The table lists the mean nearest-neighbour distance and lattice parameter c of 12 crystals of space group R3 that contain oxygen, calculated with PBEsol in GPAW.

```
crystal	mean nearest-neighbour distance (Å)	c (Å)
Ni3SO6	1.7884	13.14
Ti2CoNiO6	1.9078	13.66
Mg2TiGeO6	1.9097	13.78
Ni3SeO6	1.9132	13.43
Na2TiMoO6	1.9378	13.40
ZrTiCoNiO6	1.9693	13.61
MnFeRuBiO6	1.9694	13.92
Ni3TeO6	1.9818	13.73
Fe2RuBiO6	1.9885	14.02
TiRu2BiO6	2.0071	15.14
TaNbAg2O6	2.0116	13.83
TiCd2SnO6	2.0212	14.83
```

The lattice parameter c generally follows the mean nearest-neighbour distance. A larger mean nearest-neighbour distance usually comes with a larger lattice parameter c, though not in every case. The trend does not hold everywhere. Compared with Ti2CoNiO6, Na2TiMoO6 has a larger mean nearest-neighbour distance (1.9378 Å against 1.9078 Å), but its lattice parameter c is smaller (13.40 Å against 13.66 Å).

Of the crystals in the table, TiRu2BiO6 has the largest lattice parameter c at 15.14 Å, and Ni3SO6 has the smallest, at 13.14 Å. The 3 crystals that contain bismuth have a mean lattice parameter c of 14.36 Å, compared with 13.71 Å for the others.